Table of minimum optical phonon frequency and density for crystals that contain tin

For this part of the report, 9 crystals that contain tin were calculated with PET-OMAD-S in UPET 0.3.1, and their minimum optical phonon frequency and density are given in the table. The mean atomic mass was not calculated in the runs. It was worked out from the chemical formula.

| crystal | min. optical phonon at Γ (cm⁻¹) | density (g/cm³) | mean atomic mass (u) |
|---|---|---|---|
| PdSn (NiAs type) | 112 | 9.48 | 112.6 |
| CuPd3Sn2 (Immm) | 49 | 10.34 | 103.4 |
| TaMoSnC (Pmm2) | −65 | 9.54 | 101.9 |
| ZrSnSe4 (I-4) | 44 | 4.80 | 87.6 |
| Ge3Sn (P-3m1) | 28 | 5.45 | 84.1 |
| MgZnAgSn (F-43m) | 79 | 6.87 | 79.1 |
| Si5Sn3 (P-43m) | 59 | 4.13 | 62.1 |
| Mg2Sn (antifluorite) | 186 | 3.63 | 55.8 |
| BaTi2SnS6 (P4/mmm) | −131 | 4.29 | 54.4 |

The minimum optical phonon frequency ranged from −131 cm⁻¹ for BaTi2SnS6 to 186 cm⁻¹ for Mg2Sn. No clear relation between minimum optical phonon frequency and density could be seen in this table.

In the table of phonon frequencies, a negative value stood for an imaginary frequency, which meant that the structure was not stable in this form. Whether each of these crystals can be made was not shown by these calculations, and a few of them exist only on paper.